## Maximum zone-centre phonon frequency without LO shift and density for a set of crystals that contain niobium

This table holds 10 crystals that contain niobium. For each one it gives the maximum zone-centre phonon frequency without LO shift and density, as calculated with PBEsol in the unnamed code.

```
crystal            max. phonon at Γ, no LO shift (cm⁻¹)  density (g/cm³)
Nb2GaC (P6_3/mmc)                                 656.7             7.84
TaNbAsP (Imm2)                                    382.1             9.67
NbInO4 (P2/c)                                     788.9             6.24
TaNb3O8 (Cmmm)                                    676.3             6.97
ZrNbGe2O6 (Pmm2)                                  731.3             5.26
MgNb2O6 (C2/m)                                    853.8             4.58
NbB2 (P6/mmm)                                     815.0             6.97
TaNbAg2 (P4/mmm)                                  199.8            12.06
TaNbSi2 (Heusler)                                 270.8             8.97
NbAlO4 (P-4m2)                                    730.5             5.23
```

TaNbAg2 has the highest density in the table, 12.06 g/cm³. MgNb2O6 has the lowest, 4.58 g/cm³. As a rule, the maximum zone-centre phonon frequency without LO shift is lower where the density is higher. The rule does not always hold.

NbAlO4 and NbB2 are a counterexample. With 6.97 g/cm³ against 5.23 g/cm³, NbB2 has the higher density. But its maximum zone-centre phonon frequency without LO shift is higher: 815.0 cm⁻¹, against 730.5 cm⁻¹ for NbAlO4. Split the table in two. The 5 crystals that contain oxygen have a mean density of 5.66 g/cm³. The remaining ones average 9.10 g/cm³.